# Calculated effective electron mass and band gap of crystals that contain silicon

This table reports calculated effective electron mass and band gap for 6 crystals that contain silicon. The calculations were made with PBEsol in VASP. The mean atomic mass is fixed by the formula of each crystal and is therefore not a calculated result.

| crystal | mean atomic mass (u) | electron mass (mₑ) | band gap (eV) |
|---|---|---|---|
| SiCO4 (P6_3mc) | 17.35 | 0.6 | 5.847 |
| Si5GeC6 (Cm) | 23.76 | 0.3 | 1.238 |
| Ti2SiGeO8 (Immm) | 27.04 | 0.7 | 1.142 |
| SrZnSi2O6 (C2/c) | 30.52 | 0.4 | 4.042 |
| Hf3Si3N8 (Imm2) | 52.27 | 0.6 | 1.425 |
| Hf2SiSnO8 (Immm) | 52.65 | 0.4 | 2.049 |

Of the crystals in the table, SiCO4 has the largest band gap (5.847 eV) and Ti2SiGeO8 the smallest (1.142 eV). Sorting the crystals by effective electron mass does not bring their band gaps into any recognizable pattern.